In the table, 17 ruthenium-doped crystals are given with their substitution energy and density of states near the Fermi level, which were obtained from r2SCAN calculations in the unnamed plane-wave code.

```
crystal     crystal structure                                                               defect  substitution energy (eV)  DOS within 0.4 eV of the Fermi level (states/eV per atom)
ZrHf3Ti2N6               C2/m                                           Ru-doped, cell of 24 atoms                      4.63                                                       0.33
TaWN2                    Pmm2                                           Ru-doped, cell of 24 atoms                      2.74                                                       0.34
TaNbC2                  P-6m2                                           Ru-doped, cell of 36 atoms                      2.43                                                       0.39
ThGaIr                  P-62m                                           Ru-doped, cell of 27 atoms                      1.01                                                       0.60
TiCoNiSi6                P3m1                                           Ru-doped, cell of 36 atoms                      0.67                                                       0.28
FeCo3                  P4/mmm                                           Ru-doped, cell of 32 atoms                      0.66                                                       0.73
PaIr3                  P4/mmm  Ru-doped, +2.4% biaxial strain in the (001) plane, cell of 32 atoms                      0.54                                                       0.53
VIr3               Cu3Au type                                           Ru-doped, cell of 32 atoms                      0.37                                                       0.59
Ir5Sn7                   I4mm                                           Ru-doped, cell of 36 atoms                      0.36                                                       0.38
BaIn9Ir2               P6/mmm                                           Ru-doped, cell of 24 atoms                      0.33                                                       0.21
ThIr3B2                P6/mmm                                           Ru-doped, cell of 36 atoms                      0.24                                                       0.38
LaCu2Ge2               I4/mmm                                           Ru-doped, cell of 25 atoms                      0.12                                                       0.34
Os                        hcp                                           Ru-doped, cell of 36 atoms                     -0.03                                                       0.57
Rh                        fcc                                           Ru-doped, cell of 27 atoms                     -0.05                                                       1.30
Ir3W                 P6_3/mmc                                           Ru-doped, cell of 24 atoms                     -0.06                                                       0.51
LuOs3B2                P6/mmm                                           Ru-doped, cell of 36 atoms                     -0.32                                                       0.55
Al5FeCu4               P4/mmm                                           Ru-doped, cell of 40 atoms                     -1.25                                                       0.24
```

The substitution energy cannot be told from the density of states near the Fermi level here, since no clear relation between the two is found. The density of states near the Fermi level of Ru-doped Rh, 1.30 states/eV per atom, is the highest value in the table. At the other end, 0.21 states/eV per atom is obtained for Ru-doped BaIn9Ir2. The energies listed are for neutral defects. Atoms removed or added are exchanged with the pure elements.